The values below were calculated, not measured. They cover distance to the site's neighbours, density of states near the Fermi level and change in volume per atom for 14 magnesium-doped crystals and were obtained with PBEsol in Quantum ESPRESSO 7.5.

| crystal | crystal structure | defect | mean distance to neighbours (Å) | DOS within 0.4 eV of the Fermi level (states/eV per atom) | change in volume (%) |
|---|---|---|---|---|---|
| Hg | P6/mmm | Mg-doped, cell of 27 atoms | 3.15 | 0.3 | −1.46 |
| ScAu2 | I4/mmm | Mg-doped, cell of 27 atoms | 2.87 | 0.4 | −0.25 |
| Au | bcc | Mg-doped, cell of 32 atoms | 2.79 | 0.3 | −0.09 |
| ScAl2 | cubic Laves | Mg-doped, cell of 24 atoms | 3.18 | 0.5 | 0.29 |
| TiTaMo2 | Heusler | Mg-doped, cell of 32 atoms | 2.77 | 1.0 | 0.32 |
| Ti3Pd5 | P4/mmm | Mg-doped, cell of 32 atoms | 2.92 | 0.8 | 0.39 |
| GaIn2SbAs2 | P3m1 | Mg-doped, cell of 24 atoms | 2.62 | 0.1 | 0.41 |
| Rh | fcc | Mg-doped, cell of 27 atoms | 2.68 | 1.4 | 0.45 |
| Ti3Pt | Pm-3n | Mg-doped, cell of 32 atoms | 2.92 | 1.1 | 0.46 |
| Ru | hcp | Mg-doped, cell of 36 atoms | 2.71 | 0.8 | 0.55 |
| AlGa2Bi3 | P3m1 | Mg-doped, cell of 24 atoms | 2.80 | 0.2 | 0.61 |
| AlNi | CsCl type | Mg-doped, cell of 32 atoms | 2.54 | 0.5 | 0.86 |
| ZnCu | R-3m | Mg-doped, cell of 32 atoms | 2.64 | 0.3 | 0.99 |
| LiVO2 | P4/mmm | Mg-doped, cell of 32 atoms | 2.02 | 0.5 | 2.31 |

The density of states near the Fermi level ranged from 0.1 states/eV per atom for Mg-doped GaIn2SbAs2 to 1.4 states/eV per atom for Mg-doped Rh. No clear relation between change in volume per atom and density of states near the Fermi level was found in this table. Crystals that contain titanium, 3 in all, averaged 1.0 states/eV per atom in density of states near the Fermi level, against 0.5 states/eV per atom for the remaining ones.